The table below lists the maximum atomic spin moment and maximum gap near the Fermi level of 16 point defects in crystals that contain gallium, calculated with r2SCAN in GPAW. The calculations start from structures that had been relaxed beforehand with PBE.

| crystal | crystal structure | defect | max. spin moment of an atom (μB) | max. gap near the Fermi level (eV) |
|---|---|---|---|---|
| GaAlP2 | R3m | P vacancy (next to 3 Al and 1 Ga), cell of 27 atoms | 0.18 | 1.17 |
| AlGa5N6 | Cm | Ga vacancy (site 4 of 5), cell of 35 atoms | 0.26 | 1.37 |
| AlGa3S6 | Cm | Ga vacancy (site 3 of 3), cell of 29 atoms | 0.24 | 1.01 |
| GaTe | – | Sb-doped, sheet, cell of 36 atoms | 0.15 | 1.29 |
| Al3GaO6 | R3 | Ge-doped, cell of 40 atoms | 0.29 | 3.42 |
| GaInSe2 | – | Pb-doped, sheet, cell of 36 atoms | 0.17 | 1.10 |
| Al2Ga2As3P | Cm | As vacancy (site 3 of 3), cell of 31 atoms | 0.09 | 0.82 |
| ScAlGa2O6 | Cm | Ga vacancy (site 2 of 2), cell of 29 atoms | 0.44 | 2.57 |
| GaN | rock salt | N interstitial, cell of 33 atoms | 0.11 | 0.43 |
| VGaC2 | R3m | C vacancy (next to 1 Ga and 3 V), cell of 27 atoms | 0.50 | 0.31 |
| Ga3AlAs4 | P3m1 | Ga vacancy (site 1 of 3), cell of 31 atoms | 0.16 | 0.68 |
| GaIn2As2P | Imm2 | Ti-doped, cell of 30 atoms | 0.73 | 0.49 |
| Al3GaP4 | P-43m | P vacancy, cell of 31 atoms | 0.17 | 1.04 |
| GaP | zinc blende | Pb-doped, cell of 32 atoms | 0.09 | 0.83 |
| GaAlN2 | R-3m | 12.5% C | 0.18 | 1.62 |
| Al5GaAsP5 | Pmm2 | P-on-Al antisite (next to 4 P), cell of 24 atoms | 0.01 | 0.72 |

Ti-doped GaIn2As2P shows the largest maximum atomic spin moment in the table (0.73 μB), while the smallest belongs to the P-on-Al antisite in Al5GaAsP5 (0.01 μB). The maximum gap near the Fermi level does not follow the maximum atomic spin moment in any clear way here.